**Computed density, linear thermal expansion coefficient at 300 K, bulk modulus and longitudinal speed of sound for a set of crystals of three elements**

For each of 11 crystals of three elements, the density, linear thermal expansion coefficient at 300 K, bulk modulus and longitudinal speed of sound given in the table were obtained from PET-OMAD-S calculations carried out with UPET.

```
crystal,structure,density (g/cm³),linear thermal expansion at 300 K (×10⁻⁶/K),bulk modulus (GPa),longitudinal speed of sound (km/s)
KNaTe,P4/nmm,3.07,31.5,16.4,3.0
Ga3AlAs4,P-43m,4.88,5.7,64.3,4.8
LuRu2Si2,I4/mmm,9.08,7.7,159.0,5.2
Na2HF,P4/mmm,2.10,34.2,29.9,5.6
GaIn3N4,P-4m2,6.77,4.3,140.1,5.7
HfTaN2,P-3m1,14.41,7.4,280.7,5.8
RuOsSi2,P4/mmm,11.55,9.0,266.1,6.1
TiTa3C4,Pm-3m,12.40,6.2,290.5,6.4
Zr3HfC4,Pm-3m,8.24,4.6,225.8,7.1
Ta2VB6,R-3m,10.20,7.0,252.8,7.2
HfNb3B8,P6/mmm,8.14,5.7,255.2,7.9
```

The density ranges from 2.10 g/cm³ for Na2HF to 14.41 g/cm³ for HfTaN2. In the majority of cases, the crystals of higher density are also those of higher bulk modulus.

An exception is LuRu2Si2. Its density (9.08 g/cm³) is higher than that of HfNb3B8 (8.14 g/cm³), yet its bulk modulus, 159.0 GPa, is lower than the 255.2 GPa of HfNb3B8. Taking separately the 3 crystals that contain tantalum, one finds a mean density of 12.34 g/cm³ for them and of 6.73 g/cm³ for the rest.